This table holds 18 films that contain titanium. The work function and density of states near the Fermi level shown for each were calculated with r2SCAN+rVV10 in VASP. The crystal structures come from an earlier relaxation with PBE.

| crystal | crystal structure | film | work function (eV) | DOS within 0.2 eV of the Fermi level (states/eV per atom) |
|---|---|---|---|---|
| Zr2TiN3(001) | I4/mmm | 20.3 Å | 2.2 | 0.354 |
| Hf2TiN3(010) | Immm | 6.7 Å | 2.3 | 0.350 |
| HfTi2N3(110) | I4/mmm | 8.7 Å | 2.4 | 0.464 |
| Ti2Nb5(001) | – | 12 Å, Ti at the surface | 3.4 | 1.230 |
| TiTaNbC3(110) | I4mm | 4.4 Å | 3.4 | 0.378 |
| TiNbC2(10-10) | R-3m | 3.6 Å | 3.6 | 0.353 |
| TiAlAs(010) | Fdd2 | 8.9 Å | 3.9 | 0.734 |
| Ti2SiC(100) | Pmn2_1 | 8.9 Å | 3.9 | 0.399 |
| Ti2CN(10-10) | R-3m | 5.2 Å | 4.1 | 0.593 |
| TiMoN2(11-20) | P-6m2 | 5.7 Å | 4.2 | 0.715 |
| TiAl3Ni2(10-10) | P-3m1 | 9.7 Å | 4.2 | 0.690 |
| TiVSi4(001) | P2/c | 8.1 Å | 4.2 | 0.578 |
| TiNbSi4(110) | F222 | 6.3 Å | 4.3 | 0.571 |
| TiAl2(001) | I4_1/amd | 12.2 Å | 4.4 | 0.454 |
| TiNiSi2(100) | Pmn2_1 | 7.6 Å | 4.4 | 0.423 |
| TiRu(110) | CsCl type | 6.5 Å | 4.7 | 0.659 |
| TiCoNiSi6(100) | I4mm | 7.3 Å | 4.8 | 0.362 |
| TiIrSi2(010) | Pmc2_1 | 14.0 Å | 4.8 | 0.571 |

Sorting the table by density of states near the Fermi level does not bring the work function values into any recognizable order.